Results for crystals of space group Cm that contain oxygen: minimum direct gaps

The table below lists the minimum direct gaps of 12 crystals of space group Cm that contain oxygen, calculated with RPBE in SIESTA. The geometries were taken from an earlier relaxation carried out with PBEsol. Mean atomic masses are included for reference. They follow from the formula and are not outputs of the calculations.

| crystal | mean atomic mass (u) | minimum direct gap (eV) |
|---|---|---|
| Ta3NbO10 | 57 | 1.864 |
| Zn4Cd3SnO8 | 53 | 1.387 |
| MgZn4Cd3O8 | 47 | 0.747 |
| Ga3InO6 | 42 | 2.017 |
| MgZn3O4 | 36 | 1.667 |
| Sc3InO6 | 35 | 3.757 |
| Al2GaInO6 | 33 | 2.934 |
| AlGa3O6 | 33 | 2.848 |
| NbVO5 | 32 | 2.014 |
| YAl2GaO6 | 31 | 3.447 |
| Al3InO6 | 29 | 3.499 |
| ScAl2GaO6 | 26 | 3.904 |

Crystals with a higher mean atomic mass tend to have a smaller minimum direct gap, although the relation is not strict. Not every pair follows the trend, however. Sc3InO6 has a higher mean atomic mass than NbVO5, with 35 u compared with 32 u, but its minimum direct gap of 3.757 eV is larger than the 2.014 eV of NbVO5. No crystal in the table exceeds the minimum direct gap of ScAl2GaO6, which is 3.904 eV, and none falls below that of MgZn4Cd3O8, which is 0.747 eV. Averaged over the 3 crystals that contain zinc, the minimum direct gap is 1.267 eV. For the others, the average is 2.920 eV.